Listed are 9 crystals that contain tantalum with their volume per atom and Poisson's ratio, as calculated with PBEsol in the unnamed plane-wave code.

| crystal | structure | volume per atom (Å³) | Poisson's ratio |
|---|---|---|---|
| TaCu3SeS3 | R3m | 20.47 | 0.242 |
| Na2TaNbO6 | R3 | 11.88 | 0.277 |
| TaAlN | P4/nmm | 12.99 | 0.316 |
| TaAg2Pt2 | Cm | 15.86 | 0.328 |
| Ta2O5 | Pmmn | 13.78 | 0.375 |
| Ta2CuRh | I4/mmm | 14.94 | 0.384 |
| TiTaC | R3m | 13.25 | 0.394 |
| ScTaO4 | Pmn2_1 | 19.34 | 0.397 |
| ZrTaV4 | F-43m | 15.23 | 0.455 |

No consistent connection between volume per atom and Poisson's ratio appears in the table. The largest volume per atom, 20.47 Å³, belongs to TaCu3SeS3, the smallest, 11.88 Å³, to Na2TaNbO6.